**Calculated minimum direct gap and ionisation energy for films with (010) faces that contain sulfur**

The table below lists the calculated minimum direct gap and ionisation energy of 11 films with (010) faces that contain sulfur. All values were obtained with HSE06@PBE in GPAW 26.7.0. The geometries were not optimised in these calculations but taken from an earlier relaxation with PBEsol.

| crystal | crystal structure | film | minimum direct gap (eV) | ionisation energy (eV) |
|---|---|---|---|---|
| SrSO3(010) | P2_1/m | 13.1 Å | 5.43 | 6.83 |
| Ga2S3(010) | Cc | 6.4 Å | 3.14 | 6.76 |
| Cd3TeSeS(010) | Cm | 4.3 Å | 2.82 | 6.19 |
| AlGa2InS6(010) | Cm | 7.4 Å | 1.75 | 6.09 |
| Na2Zn2S3(010) | P2_1/c | 7.1 Å | 3.49 | 5.63 |
| Bi2Sb2Te3S3(010) | Cm | 4.1 Å | 2.09 | 5.38 |
| Cs2RbKS6(010) | Cm | 7.6 Å | 2.75 | 5.03 |
| Ge3TeSeS(010) | Cm | 5.9 Å | 1.13 | 4.95 |
| Ge4Te2SeS(010) | Cm | 10.0 Å | 1.13 | 4.91 |
| Ge3Te2S(010) | Cm | 6.1 Å | 1.01 | 4.88 |
| Sn2TeS(010) | Cm | 8.5 Å | 1.16 | 4.70 |

The highest ionisation energy in the table belongs to SrSO3(010) (6.83 eV), the lowest to Sn2TeS(010) (4.70 eV). A larger minimum direct gap usually goes along with a higher ionisation energy, although the pattern is not strict.

The trend fails for Na2Zn2S3(010) against Cd3TeSeS(010): Na2Zn2S3(010) leads in minimum direct gap (3.49 eV against 2.82 eV), but its ionisation energy is lower (5.63 eV against 6.19 eV). One more counterexample is found in Cs2RbKS6(010) and AlGa2InS6(010). Even though Cs2RbKS6(010) has the larger minimum direct gap of the two (2.75 eV versus 1.75 eV), the ionisation energy of Cs2RbKS6(010) is lower, at 5.03 eV compared with 6.09 eV. A mean ionisation energy of 4.91 eV is found for the 3 entries that contain germanium, compared with 5.83 eV for the rest.